Here we gather the calculated ionisation energy and electron affinity of 14 films that contain silicon. Every value was obtained with HSE06@PBE using GPAW. Before these calculations, the crystal structures had been relaxed with a different method, namely PBEsol.

| crystal | crystal structure | film | ionisation energy (eV) | electron affinity (eV) |
|---|---|---|---|---|
| SnSiO4(010) | Pc | 5.3 Å | 9.64 | 5.11 |
| SiO2(001) | P4_12_12 | 8.8 Å | 9.48 | 3.92 |
| Y2Si2O7(010) | P2_1/c | 10.8 Å | 7.83 | 1.93 |
| Si2SeO3(0001) | – | 7 Å, Se at the surface | 7.16 | 3.63 |
| Si2GeN4(010) | P2_1/m | 6.0 Å | 7.05 | 4.10 |
| Si3GeCl(010) | – | 13 Å, H-capped, Cl at the surface | 6.04 | 4.95 |
| Si3Ge(11-20) | P3m1 | 3.9 Å, H-capped | 6.01 | 2.34 |
| Si15As2N18(0001) | – | 7 Å, As at the surface | 5.86 | 3.91 |
| Si3SnC4(11-20) | P3m1 | 8.0 Å | 5.45 | 4.43 |
| SiGe(110) | zinc blende | 3.9 Å, H-capped | 5.37 | 2.51 |
| Zn5Si5Se2C5S3(11-20) | – | 8 Å, Se at the surface | 5.27 | 3.58 |
| Si3Ge2Sn(010) | Imm2 | 4.0 Å, H-capped | 5.13 | 2.88 |
| Si5Ge(010) | Imm2 | 5.8 Å, H-capped | 5.08 | 2.96 |
| Si5Ge2C3(100) | C2 | 15.3 Å | 4.94 | 4.07 |

For this set of crystals, the electron affinity and the ionisation energy vary largely independently of one another. SnSiO4(010) stands out with an electron affinity of 5.11 eV, the largest in the table, while the electron affinity of Y2Si2O7(010), at 1.93 eV, is the smallest.